### Computed band gap and mean nearest-neighbour distance, sheets that contain sulfur

This table holds the band gap and mean nearest-neighbour distance of 10 sheets that contain sulfur, calculated with r2SCAN in GPAW 26.7.0.

<table>
<tr><th>crystal</th><th>band gap (eV)</th><th>mean nearest-neighbour distance (Å)</th></tr>
<tr><td>VMoS4</td><td>0.000</td><td>2.3657</td></tr>
<tr><td>Pt2SnS6</td><td>1.728</td><td>2.4075</td></tr>
<tr><td>Al3GaIn2Se4S2</td><td>2.281</td><td>2.4215</td></tr>
<tr><td>NbWS4</td><td>0.000</td><td>2.4220</td></tr>
<tr><td>Al3TeSeS</td><td>2.148</td><td>2.4249</td></tr>
<tr><td>AlGaInSe2S</td><td>2.377</td><td>2.4261</td></tr>
<tr><td>W3Se4S2</td><td>1.728</td><td>2.4627</td></tr>
<tr><td>NbWTe2S2</td><td>0.000</td><td>2.5267</td></tr>
<tr><td>ZrHf3S8</td><td>1.619</td><td>2.5484</td></tr>
<tr><td>HfTaTeSeS2</td><td>0.000</td><td>2.5658</td></tr>
</table>

There is no clear tendency linking band gap and mean nearest-neighbour distance among these entries. Among the entries, 3 crystals contain aluminium. Their mean band gap is 2.269 eV, while the others average 0.725 eV.